# Density of states near the Fermi level, maximum atomic spin moment, outward shift of the neighbours and maximum shift of a host atom of point defects in crystals that contain iron

Below are 7 point defects in crystals that contain iron. For each, the table gives density of states near the Fermi level, maximum atomic spin moment, outward shift of the neighbours and maximum shift of a host atom as calculated with r2SCAN in the unnamed code.

\begin{tabular}{lrrrrrr}
\hline
crystal & crystal structure & defect & DOS within 0.4 eV of the Fermi level (states/eV per atom) & max. spin moment of an atom (μB) & mean outward shift of neighbours (Å) & max. shift of a host atom (Å) \\
\hline
Sr2Fe2Se2OF2 & I4/mmm & Fe vacancy, cell of 35 atoms & 0.19 & 3.63 & 0.10 & 0.18 \\
Cr2FeS4 & spinel & Fe vacancy, cell of 27 atoms & 0.22 & 3.50 & 0.02 & 0.07 \\
FeCu2SnSe4 & I-42m & Sn vacancy, cell of 31 atoms & 0.44 & 3.41 & -0.07 & 0.12 \\
ZrFe4P2 & P4\_2/mnm & Fe-on-Zr antisite, cell of 28 atoms & 0.62 & 3.28 & -0.01 & 0.03 \\
Fe7Pt & Im-3m & Fe vacancy (next to 6 Fe and 2 Pt), cell of 31 atoms & 0.54 & 3.03 & -0.07 & 0.08 \\
FeCo & P2\_1/m & Co-on-Fe antisite, cell of 32 atoms & 0.58 & 2.93 & -0.01 & 0.02 \\
GaFe3Ge2 & P6/mmm & Ge vacancy, cell of 35 atoms & 0.47 & 2.44 & -0.02 & 0.09 \\
\hline
\end{tabular}

For maximum atomic spin moment, the top value is 3.63 μB, for the Fe vacancy in Sr2Fe2Se2OF2. The bottom value is 2.44 μB, for the Ge vacancy in GaFe3Ge2. Density of states near the Fermi level and maximum atomic spin moment tend to move in opposite directions. Where the density of states near the Fermi level is higher, the maximum atomic spin moment is mostly smaller. Compare the Fe-on-Zr antisite in ZrFe4P2 with the Ge vacancy in GaFe3Ge2. The Fe-on-Zr antisite in ZrFe4P2 has the higher density of states near the Fermi level (0.62 states/eV per atom against 0.47 states/eV per atom), but its maximum atomic spin moment is larger (3.28 μB against 2.44 μB).